# Calculated mean nearest-neighbour distance and density of crystals of space group P3m1

For a first look at crystals of space group P3m1, the table shows the mean nearest-neighbour distance and density of 9 of them, as calculated with PET-OMAD-S in UPET 0.3.1. You do not need a calculation for the mean atomic mass: it comes straight from the formula.

```
crystal	mean nearest-neighbour distance (Å)	mean atomic mass (u)	density (g/cm³)
GeSnPb2	2.751	151.4	7.218
BaGaSnH	2.203	81.7	5.856
Cd4Te3Se	2.744	113.9	5.790
Ga2AsN	2.093	57.1	5.692
B2AsN	1.715	27.6	4.744
Ga4AsP3	2.369	55.8	4.472
AlGa5In2P8	2.391	53.3	4.127
Si4GeC5	1.894	24.5	3.820
CaMgTe2	2.847	79.9	3.486
```

Of all the crystals in the table, CaMgTe2 has the largest mean nearest-neighbour distance, 2.847 Å, and B2AsN has the smallest, 1.715 Å. As a general tendency, the mean nearest-neighbour distance is larger where the mean atomic mass is higher. Here is one case that does not fit: the mean atomic mass is 81.7 u for BaGaSnH and 53.3 u for AlGa5In2P8, while the mean nearest-neighbour distance is 2.203 Å for BaGaSnH and 2.391 Å for AlGa5In2P8, so BaGaSnH has the smaller mean nearest-neighbour distance of the two. Here is one more case that breaks the pattern. The mean atomic mass is higher for Cd4Te3Se (113.9 u) than for CaMgTe2 (79.9 u), yet the mean nearest-neighbour distance of Cd4Te3Se, 2.744 Å, is smaller than the 2.847 Å found for CaMgTe2.